Mean nearest-neighbour distance and density of states near the Fermi level calculated for crystals of four elements

Quantum ESPRESSO 7.5 calculations at the PBEsol level were carried out for 8 crystals of four elements, and the resulting mean nearest-neighbour distance and density of states near the Fermi level are tabulated below.

| crystal | structure | mean nearest-neighbour distance (Å) | DOS within 0.2 eV of the Fermi level (states/eV per atom) |
|---|---|---|---|
| ZrHfTi2Si4 | Pmmm | 2.627 | 0.537 |
| CoNi3PdPt3 | P-4m2 | 2.555 | 1.167 |
| CaMnFeP2 | I-4m2 | 2.356 | 0.852 |
| Ti4AlGaC2 | P-6m2 | 2.277 | 0.329 |
| TaNb3CN3 | Pmm2 | 2.209 | 0.370 |
| TaNbCN | R-3m | 2.182 | 0.288 |
| GaIn2SbN2 | Imm2 | 2.146 | 0.163 |
| FeNiW4B4 | C2/m | 2.088 | 0.383 |

Where the density of states near the Fermi level is higher, the mean nearest-neighbour distance is, as a rule, larger too. Against this trend, the mean nearest-neighbour distance of FeNiW4B4 (2.088 Å) is smaller than that of Ti4AlGaC2 (2.277 Å), even though the density of states near the Fermi level of FeNiW4B4 (0.383 states/eV per atom) is higher than that of Ti4AlGaC2 (0.329 states/eV per atom). The largest mean nearest-neighbour distance in the table is found for ZrHfTi2Si4 (2.627 Å), the smallest for FeNiW4B4 (2.088 Å).